# Comparing crystals that contain potassium by Poisson's ratio, refractive index and Young's modulus

The table below lists the Poisson's ratio, refractive index and Young's modulus of 10 crystals that contain potassium, all calculated with PBEsol in the unnamed plane-wave code.

| crystal | structure | Poisson's ratio | long-wavelength refractive index | Young's modulus (GPa) |
|---|---|---|---|---|
| Rb2KNb3O9 | P3m1 | 0.354 | 2.3 | 98.6 |
| RbKNb2O6 | R3m | 0.350 | 2.3 | 105.3 |
| RbK2Nb3O9 | P3m1 | 0.348 | 2.3 | 111.1 |
| KTiTlF6 | P3m1 | 0.342 | 1.7 | 28.1 |
| Rb2KTa3O9 | P3m1 | 0.340 | 2.3 | 150.6 |
| CsK3I2Cl2 | I4/mmm | 0.288 | 1.6 | 17.0 |
| CsK3F4 | Pm-3m | 0.287 | 1.5 | 37.9 |
| KLaSn2O6 | P4/mmm | 0.264 | 2.2 | 222.3 |
| K3NaSe2O8 | P-3m1 | 0.257 | 1.6 | 44.4 |
| K2Na3F5 | I4/mmm | 0.254 | 1.4 | 55.8 |

Split the table in two. The 4 crystals that contain rubidium average 2.3 in refractive index, the others 1.7. The Poisson's ratio generally follows the refractive index. Crystals with a higher refractive index mostly show a higher Poisson's ratio, even if not all of them do. KLaSn2O6 and CsK3I2Cl2 go against this trend. KLaSn2O6 has the higher refractive index (2.2 against 1.6), yet its Poisson's ratio is lower, at 0.264 against 0.288.